Extinction coefficient at 193 nm and median optical transition energy across crystals that contain tantalum

The rows hold 17 crystals that contain tantalum. Their extinction coefficient at 193 nm and median optical transition energy are calculated values, obtained with r2SCAN (shifted to the HSE06 gap) in VASP. The mean atomic masses need no calculation. The formulas fix them.

| crystal | structure | mean atomic mass (u) | extinction coefficient at 193 nm | median optical transition energy (eV) |
|---|---|---|---|---|
| LaTaSn2O6 | Fm-3m | 65.33 | 1.707 | 5.610 |
| TaInSn2O6 | Fm-3m | 62.92 | 2.470 | 6.238 |
| ScTaSn2O6 | Fm-3m | 55.93 | 2.215 | 6.243 |
| TaAlSn2O6 | Fm-3m | 54.13 | 2.850 | 6.335 |
| Ta2MoO8 | Cmm2 | 53.26 | 1.197 | 6.847 |
| TaAlPb2O6 | P4/mmm | 71.83 | 2.029 | 7.344 |
| Ta2PbBi2O9 | I4/mmm | 80.79 | 1.797 | 7.491 |
| Li2TaBiO6 | R3 | 49.98 | 0.528 | 7.524 |
| Ba2TaAsO6 | Fm-3m | 62.65 | 1.609 | 7.604 |
| CaTa2Bi2O9 | I4/mmm | 68.85 | 1.371 | 7.965 |
| BaTa2Bi2O9 | I4/mmm | 75.80 | 1.405 | 7.967 |
| Ba2TaBiO6 | R-3 | 76.06 | 1.494 | 7.979 |
| Ta2ZnO6 | P4_2/mnm | 58.14 | 1.403 | 8.647 |
| Sc2TaNbO8 | P2 | 40.98 | 0.976 | 9.245 |
| TaNbIn2O8 | P2 | 52.62 | 1.038 | 9.249 |
| Y2TaNbO8 | P2 | 48.30 | 0.652 | 10.195 |
| TaNbAl2O8 | P2 | 37.98 | 0.894 | 10.255 |

- Where the extinction coefficient at 193 nm is higher, the median optical transition energy is mostly lower.
- Compare Ta2ZnO6 with Li2TaBiO6. The extinction coefficient at 193 nm is 1.403 for Ta2ZnO6 and 0.528 for Li2TaBiO6. The median optical transition energy is 8.647 eV and 7.524 eV. So Ta2ZnO6 has the higher extinction coefficient at 193 nm and yet the higher median optical transition energy.
- Ba2TaAsO6 and Ta2MoO8 are another exception. Ba2TaAsO6 has the higher extinction coefficient at 193 nm, 1.609 against 1.197. Yet its median optical transition energy is higher, 7.604 eV against 6.847 eV.
- No crystal in the table exceeds TaAlSn2O6 in extinction coefficient at 193 nm, at 2.850. None falls below Li2TaBiO6, at 0.528.